The table lists maximum shift of a host atom, maximum gap near the Fermi level and outward shift of the neighbours for 7 point defects in crystals that contain indium. All values were calculated with r2SCAN+rVV10 in the unnamed plane-wave code.

| crystal | crystal structure | defect | max. shift of a host atom (Å) | max. gap near the Fermi level (eV) | mean outward shift of neighbours (Å) |
|---|---|---|---|---|---|
| Sc3Ga2InN6 | P3m1 | Sc-on-In antisite, cell of 48 atoms | 0.1 | 1.458 | -0.033 |
| AlIn3N4 | P-43m | Al-on-In antisite, cell of 32 atoms | 0.2 | 0.902 | -0.212 |
| Sc3Al3GaIn4BN12 | P3 | N vacancy (site 1 of 8), cell of 23 atoms | 0.5 | 0.763 | 0.497 |
| Al3InP4 | I-42m | In-on-Al antisite (site 1 of 2), cell of 32 atoms | 0.1 | 1.922 | 0.136 |
| Ga2InSbAs2 | Imm2 | In-on-Sb antisite, −1% biaxial strain in the (001) plane, cell of 30 atoms | 0.5 | 0.230 | -0.065 |
| YScInN3 | I4mm | N vacancy (next to 1 In, 4 Sc and 1 Y), cell of 29 atoms | 0.4 | 0.873 | 0.054 |
| AlInP2 | Pmc2_1 | Al vacancy, cell of 31 atoms | 0.3 | 1.541 | -0.172 |

The maximum gap near the Fermi level ranges from 0.230 eV for the In-on-Sb antisite in Ga2InSbAs2 to 1.922 eV for the In-on-Al antisite in Al3InP4. Sort the crystals by maximum shift of a host atom. The maximum gap near the Fermi level then mostly falls along the list. So a larger maximum shift of a host atom tends to go with a smaller maximum gap near the Fermi level. Compare the Al vacancy in AlInP2 with the Sc-on-In antisite in Sc3Ga2InN6. The Al vacancy in AlInP2 has the larger maximum shift of a host atom: 0.3 Å against 0.1 Å. Its maximum gap near the Fermi level is larger, though: 1.541 eV against 1.458 eV. The mean maximum gap near the Fermi level is 0.817 eV for the 3 crystals that contain gallium, and 1.309 eV for the others.